Using UPET with PET-OMat-S, the longitudinal speed of sound and Poisson's ratio were computed for 14 crystals of space group Immm. The table below summarises the results.

```
crystal      longitudinal speed of sound (km/s)  Poisson's ratio
ScTiB4                                   11.215             0.10
MgScB4                                   11.025             0.12
Hf2VC3                                    6.589             0.21
Ti2VC3                                    9.892             0.22
Zr2VC3                                    8.218             0.22
Ti2VCN2                                   9.586             0.24
Si3SnO8                                   9.126             0.25
Zr3Ti2N5                                  8.078             0.27
Fe3Co                                     5.870             0.27
Zr3Hf2N5                                  6.545             0.27
Mn3Fe6Si2Ge                               7.284             0.30
Lu2WMoO8                                  5.899             0.31
CdPb2Se3                                  3.141             0.31
Y2Ni2Ge                                   4.598             0.33
```

The table showed a tendency for the Poisson's ratio to be lower in crystals where the longitudinal speed of sound was higher. Compared with Hf2VC3, Si3SnO8 had a higher longitudinal speed of sound, 9.126 km/s against 6.589 km/s, and yet a higher Poisson's ratio, 0.25 against 0.21, contrary to the tendency.

In the comparison of Mn3Fe6Si2Ge with Fe3Co, the tendency did not hold either. Mn3Fe6Si2Ge reached the higher longitudinal speed of sound of the two (7.284 km/s versus 5.870 km/s), yet its Poisson's ratio (0.30) was higher than that of Fe3Co (0.27). The series Ti2VC3 9.892 km/s, Zr2VC3 8.218 km/s, Hf2VC3 6.589 km/s differed only in one element, taken from successive rows of the same group, and showed a drop in longitudinal speed of sound at each step. For the 4 crystals in the table that contain titanium, the longitudinal speed of sound averaged 9.693 km/s. The remaining crystals averaged 6.830 km/s. The longitudinal speed of sound ranged from 3.141 km/s for CdPb2Se3 to 11.215 km/s for ScTiB4.